## Crystals of space group R3c that contain oxygen: volume per atom and density

The table lists volume per atom and density for 17 crystals of space group R3c that contain oxygen, calculated with SevenNet-l3i5 in SevenNet. The mean atomic mass derives from the composition alone and was not part of the calculations.

| crystal | volume per atom (Å³) | density (g/cm³) | mean atomic mass (u) |
|---|---|---|---|
| ZnSiO3 | 8.7 | 5.383 | 28 |
| LiNbO3 | 11.1 | 4.416 | 30 |
| VCrO3 | 10.5 | 4.767 | 30 |
| TiNiO3 | 10.4 | 4.941 | 31 |
| TiZnO3 | 10.6 | 5.035 | 32 |
| ZrNiO3 | 11.7 | 5.606 | 40 |
| ZrZnO3 | 12.2 | 5.575 | 41 |
| YGaO3 | 11.8 | 5.826 | 41 |
| CdTiO3 | 11.8 | 5.876 | 42 |
| GaInO3 | 11.5 | 6.711 | 47 |
| LiBiO3 | 12.3 | 7.151 | 53 |
| HfMnO3 | 12.3 | 7.571 | 56 |
| AlBiO3 | 11.3 | 8.312 | 57 |
| HfNiO3 | 11.4 | 8.287 | 57 |
| HfZnO3 | 11.9 | 8.155 | 58 |
| ScBiO3 | 14.0 | 7.152 | 60 |
| RuBiO3 | 12.8 | 9.286 | 72 |

Crystals with a larger volume per atom tend to have a higher mean atomic mass. An exception is ZrZnO3: its volume per atom is larger than that of AlBiO3 (12.2 Å³ against 11.3 Å³), but its mean atomic mass is lower (41 u against 57 u). A further exception is YGaO3: its volume per atom is larger than that of HfNiO3 (11.8 Å³ against 11.4 Å³), yet its mean atomic mass is lower (41 u against 57 u). In TiZnO3 10.6 Å³, ZrZnO3 12.2 Å³, HfZnO3 11.9 Å³, where one element is replaced by members further down its group, the volume per atom rises at some steps and falls at others. Among the 4 crystals that contain bismuth, the volume per atom averages 12.6 Å³. The other crystals average 11.2 Å³.